For 8 crystals of three elements I have put together the volume per atom and isotopically pure lattice thermal conductivity at 300 K below. None of these numbers are measured. They come from PET-OMat-S+D3(BJ) calculations run in UPET.

| crystal | volume per atom (Å³) | lattice thermal conductivity at 300 K, single isotopes (W/(m K)) |
|---|---|---|
| AlBN2 (R3m) | 8.18 | 33.0 |
| ZnAl2O4 (spinel) | 9.58 | 27.1 |
| Al2GaN3 (I-4m2) | 10.78 | 126.1 |
| Zn2CdO3 (P3m1) | 13.49 | 10.4 |
| CaSb2O6 (P-31m) | 13.49 | 11.6 |
| BeCd3Se4 (P-43m) | 25.14 | 5.0 |
| Mg2TeSe (I-42d) | 29.21 | 6.8 |
| Al5InSb6 (C222) | 30.01 | 15.4 |

On the whole, the isotopically pure lattice thermal conductivity at 300 K goes down as the volume per atom goes up: where the volume per atom is larger, the isotopically pure lattice thermal conductivity at 300 K is mostly lower. The tendency does not hold for Al5InSb6 and Zn2CdO3. Although Al5InSb6 has a larger volume per atom (30.01 Å³ against 13.49 Å³), its isotopically pure lattice thermal conductivity at 300 K (15.4 W/(m K)) is higher than that of Zn2CdO3 (10.4 W/(m K)). Al5InSb6 has the largest volume per atom in the table, at 30.01 Å³. The smallest volume per atom belongs to AlBN2, at 8.18 Å³.